# Calculated band gap on the k-point mesh and net spin moment per atom, crystals that contain chromium

We calculate band gap on the k-point mesh and net spin moment per atom for 11 crystals that contain chromium with r2SCAN, running VASP 6.6.1, and list the results below. The structures come from an earlier relaxation with PBE+U, a different method from the one used here. Gaps under 0.1 eV are given as zero. The mean atomic mass follows from the formula of each crystal and is no output of the calculations.

```
crystal     structure  gap on the k-point mesh (eV)  net moment per atom (μB)  mean atomic mass (u)
CrIn2O3          Pnma                          0.00                     0.498                 54.94
CrSn9O20         C2/m                          0.51                     0.066                 48.01
CaLuCrO4         Cmcm                          2.43                     0.000                 47.29
K2CrPd3O6        R-3m                          0.00                     0.167                 45.45
Sr3Cr2InO8       Pmm2                          0.00                     0.000                 43.55
Y2CrMoO7         Imma                          0.00                     0.364                 39.80
CrAgF4           P2/c                          2.10                     0.500                 39.31
CrPtB2O6          R-3                          0.00                     0.000                 36.47
Zn2CrFeO5    P6_3/mmc                          0.15                     0.889                 35.40
LiYCrO4        P2_1/c                          1.45                     0.286                 30.26
Cr2Si2O7         C2/m                          2.65                     0.000                 24.74
```

CrIn2O3 and CrAgF4 have nearly the same net spin moment per atom (0.498 μB and 0.500 μB), but their band gap on the k-point mesh differs clearly: 0.00 eV against 2.10 eV. The net spin moment per atom and the band gap on the k-point mesh vary here without any clear connection.

The calculations say nothing about whether all these crystals can be made. Some exist only on paper.